### Table of mean nearest-neighbour distance, band gap and effective hole mass for crystals of space group I-4 that contain selenium

The table lists the mean nearest-neighbour distance, band gap and effective hole mass of 14 crystals of space group I-4 that contain selenium. All values were calculated with PBEsol in SIESTA.

```
crystal	mean nearest-neighbour distance (Å)	band gap (eV)	hole mass (mₑ)
In4SeC2S	2.31	0.53	0.1
Cd5Te4Se	2.73	0.68	0.2
AlGaAg2Se4	2.47	0.75	0.3
In2CdSe4	2.63	0.81	0.2
Ga2HgSe4	2.47	1.00	0.2
GaInCdSe4	2.51	1.04	0.2
GaAuSiSe4	2.38	1.08	0.3
Zn5Te4Se	2.56	1.25	0.2
LiGa2AgSe4	2.47	1.26	0.4
Al4SeC2S	2.09	1.35	0.4
Ga2CdSe4	2.47	1.36	0.3
GaCuSiSe4	2.35	1.40	0.3
Ga4SeC2S	2.11	1.41	0.3
Mg5Te4Se	2.70	2.35	0.4
```

The band gap ranges from 0.53 eV for In4SeC2S to 2.35 eV for Mg5Te4Se. As a rule, a larger band gap goes with a larger effective hole mass in this table.

Zn5Te4Se and AlGaAg2Se4 form an exception. Zn5Te4Se has the larger band gap of the two, with 1.25 eV against 0.75 eV. Its effective hole mass, however, is smaller, with 0.2 mₑ against 0.3 mₑ. The comparison of Ga4SeC2S with LiGa2AgSe4 also runs against the tendency. The band gap is 1.41 eV for Ga4SeC2S and 1.26 eV for LiGa2AgSe4, so it is larger for Ga4SeC2S. The effective hole mass is 0.3 mₑ for Ga4SeC2S and 0.4 mₑ for LiGa2AgSe4, so it is smaller for Ga4SeC2S. Take Al4SeC2S 1.35 eV, Ga4SeC2S 1.41 eV, In4SeC2S 0.53 eV. These crystals differ in one element only, which moves down its group. The band gap does not change in one direction throughout. 3 crystals in the table contain indium. Their mean band gap is 0.79 eV. The mean for the other crystals is 1.26 eV. In band gap, Zn5Te4Se and LiGa2AgSe4 hardly differ (1.25 eV and 1.26 eV). In effective hole mass they differ clearly (0.2 mₑ and 0.4 mₑ).